Elastic constant C12 and formation energy of crystals that contain vanadium

The table lists the elastic constant C12 and formation energy of 14 crystals that contain vanadium, calculated with PET-OMat-S in UPET.

| crystal | structure | C12 (GPa) | formation energy (eV/atom) |
|---|---|---|---|
| Li6VBr8 | Fm-3m | 15.5 | -1.52 |
| TaVSe8 | P422 | 25.0 | -0.45 |
| ScVAlC | P-6m2 | 67.0 | -0.47 |
| TiVSnC | P3m1 | 84.2 | 0.09 |
| Zr7V | P-6m2 | 91.5 | 0.11 |
| VAu3 | Cu3Au type | 116.2 | 0.08 |
| Sc3V3N8 | P-6 | 119.6 | -1.07 |
| V3Ga2Ni3N2 | P-4m2 | 130.5 | -0.43 |
| NbV | CsCl type | 142.7 | 0.06 |
| V2W | I4/mmm | 156.6 | -0.05 |
| V3Pd | Cu3Au type | 180.0 | 0.02 |
| Hf2V4C5 | R-3m | 191.6 | -0.57 |
| V3Pt2Re3 | P-6m2 | 207.1 | -0.24 |
| VRu3 | Cu3Au type | 210.6 | -0.07 |

No clear link between elastic constant C12 and formation energy appears in these data.